For 11 crystals that contain chlorine we calculated the minimum direct gaps with WC, using FLEUR, and collected the results in the table below. The structures used here are not relaxed with the same method. They were relaxed earlier with PBEsol. Keep in mind that the mean atomic mass is fixed by the formula alone and is not a calculated result.

```json
[
  {"crystal": "KCl (rock salt)", "mean atomic mass (u)": 37.3, "minimum direct gap (eV)": 5.218},
  {"crystal": "K2SnCl6 (P4/mnc)", "mean atomic mass (u)": 45.5, "minimum direct gap (eV)": 2.667},
  {"crystal": "K5ICl4 (R-3m)", "mean atomic mass (u)": 46.4, "minimum direct gap (eV)": 3.620},
  {"crystal": "NaLiICl (P4/mmm)", "mean atomic mass (u)": 48.1, "minimum direct gap (eV)": 4.500},
  {"crystal": "K2BrCl (R-3m)", "mean atomic mass (u)": 48.4, "minimum direct gap (eV)": 4.572},
  {"crystal": "Ca3BiCl3 (Pm-3m)", "mean atomic mass (u)": 62.2, "minimum direct gap (eV)": 1.652},
  {"crystal": "Cs2SnCl6 (Fm-3m)", "mean atomic mass (u)": 66.4, "minimum direct gap (eV)": 2.608},
  {"crystal": "AgCl (rock salt)", "mean atomic mass (u)": 71.7, "minimum direct gap (eV)": 3.041},
  {"crystal": "Cs2ScAuCl6 (P-3m1)", "mean atomic mass (u)": 72.0, "minimum direct gap (eV)": 2.160},
  {"crystal": "Cs2SnPbCl6 (P4/mmm)", "mean atomic mass (u)": 80.4, "minimum direct gap (eV)": 1.059},
  {"crystal": "Ag5Br2Cl3 (Immm)", "mean atomic mass (u)": 80.6, "minimum direct gap (eV)": 0.709}
]
```

The largest minimum direct gap here is that of KCl, 5.218 eV, and the smallest is that of Ag5Br2Cl3, 0.709 eV. Across the table, a higher mean atomic mass tends to go with a smaller minimum direct gap. K2BrCl and K2SnCl6 are an example where the tendency fails: the mean atomic mass of K2BrCl is higher (48.4 u against 45.5 u), and still its minimum direct gap, 4.572 eV, is larger than the 2.667 eV found for K2SnCl6. AgCl and Ca3BiCl3 also go against the tendency. The mean atomic mass of AgCl is 71.7 u and that of Ca3BiCl3 is 62.2 u, while their minimum direct gaps are 3.041 eV and 1.652 eV, so the minimum direct gap of AgCl is larger. If you separate the 4 crystals that contain potassium from the others, their mean minimum direct gap is 4.019 eV, against 2.247 eV for the remainder. Keep in mind that these calculations say nothing about whether each crystal can be made. Some have never been made and exist only on paper.